Runs with r2SCAN in GPAW give the mean nearest-neighbour distance and density of 7 crystals of space group C2/m shown below. The mean atomic mass is not a calculated result. It follows from the formula.

| crystal | mean atomic mass (u) | mean nearest-neighbour distance (Å) | density (g/cm³) |
|---|---|---|---|
| K2MoO4 | 34.02 | 2.024 | 3.138 |
| Si6GeSnO16 | 25.66 | 1.791 | 4.998 |
| Ge | 72.63 | 2.443 | 5.054 |
| Cr6C5 | 33.82 | 1.880 | 6.104 |
| Mo6C5 | 57.80 | 2.056 | 8.418 |
| Ta5NbC6 | 89.14 | 2.220 | 13.296 |
| W6C5 | 105.74 | 2.144 | 16.064 |

Across the table, mean atomic masses and densities mostly rise together. Not every pair follows the rule. The mean atomic mass of K2MoO4 is higher than that of Si6GeSnO16, 34.02 u against 25.66 u, yet its density, 3.138 g/cm³, is lower than that of Si6GeSnO16, 4.998 g/cm³. Although its atoms are heavier, K2MoO4 is the less dense crystal. The reason is space: the volume per atom of K2MoO4 is 18.0 Å³, while that of Si6GeSnO16 is 8.5 Å³. Since density equals mean atomic mass divided by volume per atom, this outweighs the heavier atoms. The density is highest for W6C5, at 16.064 g/cm³, and lowest for K2MoO4, at 3.138 g/cm³. Down one group, the density rises at each step: Cr6C5 6.104 g/cm³, Mo6C5 8.418 g/cm³, W6C5 16.064 g/cm³.